The following table gives the maximum gap near the Fermi level and maximum atomic spin moment of 8 point defects in crystals that contain nitrogen. The values are results of r2SCAN+D3(BJ) calculations carried out in VASP 6.6.1. The crystal structures had been relaxed beforehand with PBE.

| crystal | crystal structure | defect | max. gap near the Fermi level (eV) | max. spin moment of an atom (μB) |
|---|---|---|---|---|
| InAlN2 | P3m1 | Al vacancy, cell of 35 atoms | 0.484 | 0.51 |
| SiGe5N8 | Pm | Ge vacancy (site 4 of 5), cell of 41 atoms | 1.400 | 0.67 |
| Si5GeN8 | Pm | 12.5% O | 1.535 | 0.34 |
| MgZnSi2N4 | Pc | Si vacancy (site 2 of 2), cell of 31 atoms | 2.178 | 0.58 |
| Al2GaN3 | Cm | H interstitial, cell of 25 atoms | 2.585 | 0.25 |
| Al5GaN6 | Cm | H interstitial, cell of 37 atoms | 2.703 | 0.29 |
| Si3Ge3N8 | C2 | Ga-doped, cell of 28 atoms | 2.761 | 0.08 |
| Si3N4 | P6_3/m | Si vacancy, cell of 27 atoms | 3.410 | 0.72 |

The maximum gap near the Fermi level and the maximum atomic spin moment show no evident connection here. The Si vacancy in Si3N4 shows the largest maximum atomic spin moment in the table (0.72 μB), Ga-doped Si3Ge3N8 the smallest (0.08 μB).